Calculated maximum atomic spin moments of crystals of space group P4/mmm

For this screening we calculated the maximum atomic spin moments of 8 crystals of space group P4/mmm using PBE as implemented in SIESTA 5.4.2, and the results are collected in the table. Before these calculations, all structures had been relaxed with PBEsol. One column, the mean atomic mass, is simply worked out from the formula rather than calculated.

```
crystal     max. spin moment of an atom (μB)  mean atomic mass (u)
MnGe3TeSe3                              4.60                 79.67
LaMnAu2                                 3.98                146.95
Co2IrRu                                 0.81                102.79
La2TiCoO6                               0.62                 48.06
Sr2NbRuO6                               0.36                 46.52
Sr2ZrRuO6                               0.00                 46.35
Sr2TiRuO6                               0.00                 42.02
Sr2HfRuO6                               0.00                 55.08
```

For the 5 entries that contain oxygen, the mean maximum atomic spin moment comes to 0.20 μB, while the remaining crystals average 3.13 μB. There is a general tendency for a higher mean atomic mass to come with a larger maximum atomic spin moment, with some exceptions. An exception to this trend shows up with Sr2NbRuO6 and Sr2HfRuO6. Although Sr2NbRuO6 has the larger maximum atomic spin moment of the two (0.36 μB against 0.00 μB), its mean atomic mass is lower, at 46.52 u against 55.08 u.